### Crystals that contain nickel and their minimum optical phonon frequency, shear modulus and density

Here we compare 11 crystals that contain nickel. For each, the table gives the minimum optical phonon frequency, shear modulus and density. These were calculated with PET-OMat-S, using UPET 0.3.1.

```
crystal       structure  min. optical phonon at Γ (cm⁻¹)  shear modulus (GPa)  density (g/cm³)
Ni3MoSi2Ge2          Pm                           109.35                44.93              7.1
Al4Ni3Pt             Pm                           101.58                60.91              7.7
Ti3Co2NiSi3        Amm2                            99.86                88.99              5.7
Al2NiAg            C2/m                            98.21                34.81              6.3
Ti2NiIrSi2       P2_1/m                            95.69                88.15              8.0
Ni8Si5Ge3            Cm                            95.48                57.47              6.8
Co3NiRuSi10          Cm                            83.79                53.44              5.1
CoNi3PdPt3         Pmm2                            82.12                81.57             14.4
FeNiPd2            P2/m                            74.03                90.66             10.5
Ti2TaAl11Ni2       P4mm                            64.48                66.65              4.8
Ni2CuAuSn2        P-3m1                            55.30                16.89             10.9
```

- The highest shear modulus in the table is that of FeNiPd2. The lowest is that of Ni2CuAuSn2.
- Compare the shear modulus with the density. No clear pattern connects the two in this table.
- The shear modulus of Ti3Co2NiSi3 is 88.99 GPa, and that of FeNiPd2 is 90.66 GPa. These are close. The density is not: 5.7 g/cm³ for Ti3Co2NiSi3, 10.5 g/cm³ for FeNiPd2.